**Results for point defects in crystals that contain oxygen: maximum atomic spin moment and gap between filled and empty levels**

For each of 8 point defects in crystals that contain oxygen, we calculated the maximum atomic spin moment and gap between filled and empty levels with DD-RSH-CAM, using the unnamed code, and the results are collected in the table below. Before these calculations, the structures had been relaxed with another method, HSE06.

| crystal | crystal structure | defect | max. spin moment of an atom (μB) | gap between filled and empty levels (eV) |
|---|---|---|---|---|
| TiO2 | I4_1/amd | Bi-doped, cell of 30 atoms | 0.17 | 1.498 |
| Ba2In2O5 | Ima2 | P-doped, cell of 36 atoms | 0.50 | 2.400 |
| Al2O3 | C2/m | P-doped, cell of 60 atoms | 0.40 | 3.328 |
| MgMoO4 | C2/m | Ta-doped, cell of 24 atoms | 0.54 | 3.563 |
| ZrO2 | P2_1/c | Ru-doped, cell of 24 atoms | 1.37 | 3.814 |
| Nb2O5 | C2/c | Pt-doped, cell of 28 atoms | 0.81 | 3.821 |
| In2O3 | R-3c | 25% Cu | 1.39 | 4.434 |
| SrAl4O7 | C2/c | Cd-doped, cell of 48 atoms | 0.72 | 5.694 |

The gap between filled and empty levels ranges from 1.498 eV for Bi-doped TiO2 up to 5.694 eV for Cd-doped SrAl4O7. Crystals with a larger maximum atomic spin moment tend to have a larger gap between filled and empty levels as well, although the trend is not strict. One exception is worth pointing out: Ru-doped ZrO2 has a larger maximum atomic spin moment than Cd-doped SrAl4O7 (1.37 μB against 0.72 μB), but its gap between filled and empty levels is smaller, 3.814 eV compared with 5.694 eV.